**Point defects in crystals that contain phosphorus and their calculated change in volume per atom and distance to the site's neighbours**

The table below lists the change in volume per atom and distance to the site's neighbours of 11 point defects in crystals that contain phosphorus. All values were calculated with GFN1-xTB in tblite.

```json
[
  {"crystal": "Al4As3P", "crystal structure": "Amm2", "defect": "5.56% C", "change in volume (%)": -2.196, "mean distance to neighbours (Å)": 2.0504},
  {"crystal": "Al2GaP3", "crystal structure": "Imm2", "defect": "Si-doped, −2% biaxial strain in the (100) plane, cell of 30 atoms", "change in volume (%)": 1.123, "mean distance to neighbours (Å)": 2.2744},
  {"crystal": "Al6SbAsP4", "crystal structure": "Cm", "defect": "S-doped, cell of 36 atoms", "change in volume (%)": 0.990, "mean distance to neighbours (Å)": 2.4218},
  {"crystal": "AlP", "crystal structure": "wurtzite", "defect": "12.5% S", "change in volume (%)": 2.495, "mean distance to neighbours (Å)": 2.4368},
  {"crystal": "Al2Ga3As2P3", "crystal structure": "Cm", "defect": "Se-doped, cell of 30 atoms", "change in volume (%)": 2.353, "mean distance to neighbours (Å)": 2.5133},
  {"crystal": "In3AsP2", "crystal structure": "P3m1", "defect": "8.33% Zn", "change in volume (%)": -0.586, "mean distance to neighbours (Å)": 2.5246},
  {"crystal": "In5As2P3", "crystal structure": "Imm2", "defect": "20% Zn", "change in volume (%)": -1.913, "mean distance to neighbours (Å)": 2.5290},
  {"crystal": "Al3Ga3As4P2", "crystal structure": "P3m1", "defect": "16.7% Mg", "change in volume (%)": 0.817, "mean distance to neighbours (Å)": 2.5310},
  {"crystal": "AlGaIn2P4", "crystal structure": "P-4m2", "defect": "25% Sn", "change in volume (%)": -0.241, "mean distance to neighbours (Å)": 2.5910},
  {"crystal": "AlGa3As3P", "crystal structure": "Cm", "defect": "16.7% Ge", "change in volume (%)": 0.014, "mean distance to neighbours (Å)": 2.6401},
  {"crystal": "Al2Ga5As6P", "crystal structure": "R3m", "defect": "Te-doped, cell of 42 atoms", "change in volume (%)": 2.542, "mean distance to neighbours (Å)": 2.7465}
]
```

The change in volume per atom is largest for Te-doped Al2Ga5As6P (2.542 %) and smallest for Al4As3P with 5.56% C (-2.196 %). We find no clear connection between the change in volume per atom and the distance to the site's neighbours for these crystals. For the 3 crystals that contain indium, the mean change in volume per atom comes to -0.913 %. The other crystals give a mean of 1.017 %.